Crystals that contain tungsten: formation energy and density of states near the Fermi level

Listed below are the formation energy and density of states near the Fermi level of 12 crystals that contain tungsten, as calculated in SIESTA with PW91.

```
crystal	formation energy (eV/atom)	DOS within 0.2 eV of the Fermi level (states/eV per atom)
MgW2 (cubic Laves)	0.5003	1.02
Cr7W (P2/m)	0.1135	0.73
TiRuWC (P6_3mc)	-0.3828	0.68
TiW4 (C2/m)	-0.0750	0.65
NbW (CsCl type)	-0.0463	0.61
WMo2 (Fmmm)	0.0001	0.59
WMo (CsCl type)	-0.0143	0.53
TiAlWC (P6_3mc)	-0.5243	0.44
TaW5 (P2/m)	-0.0597	0.37
VWO5 (I4mm)	-2.2317	0.32
Hf4WSi5 (R-3m)	-0.3670	0.28
NbWO5 (I4mm)	-2.3533	0.27
```

As a general tendency, rather than a rule, the crystals with a higher density of states near the Fermi level are also those with a higher formation energy. The tendency does not hold for TiRuWC and WMo. The density of states near the Fermi level is 0.68 states/eV per atom for TiRuWC and 0.53 states/eV per atom for WMo, but the formation energy of TiRuWC, -0.3828 eV/atom, is lower than the -0.0143 eV/atom of WMo. A further exception is found for TiW4 and WMo2. Although TiW4 has the higher density of states near the Fermi level (0.65 states/eV per atom against 0.59 states/eV per atom), its formation energy of -0.0750 eV/atom is lower than that of WMo2, which is 0.0001 eV/atom. The highest density of states near the Fermi level in the table belongs to MgW2, at 1.02 states/eV per atom, while the lowest is that of NbWO5, at 0.27 states/eV per atom.